## Calculated net spin moment per atom and formation energy of crystals that contain iron

For 8 crystals that contain iron, the net spin moment per atom and formation energy were calculated with PBE, using VASP, and are collected in the table that follows. The mean atomic mass requires no calculation of the kind described above, since it is fixed by the formula.

```
crystal	net moment per atom (μB)	mean atomic mass (u)	formation energy (eV/atom)
CdFe3O4 (Fmmm)	1.156	43	-0.90
FeCo2S4 (C2/m)	0.264	43	-0.41
Mg6Fe16P7 (Fm-3m)	0.235	43	-0.30
BaFe4Cu5Sn4 (I4/mcm)	0.000	82	-0.05
Fe7Co3NiPd3 (P4mm)	1.893	68	-0.03
Fe2CoNi (I4/mmm)	1.837	57	-0.01
Fe2Ir3B (P4_332)	1.149	117	0.00
FeCo2 (P-3m1)	1.932	58	0.04
```

The highest formation energy in the table belongs to FeCo2 (0.04 eV/atom), the lowest to CdFe3O4 (−0.90 eV/atom). On the whole, crystals with a higher mean atomic mass also have a higher formation energy. The tendency does not hold in every case. Compare BaFe4Cu5Sn4 and Fe2CoNi: the former has the higher mean atomic mass (82 u against 57 u), but its formation energy is lower (−0.05 eV/atom against −0.01 eV/atom).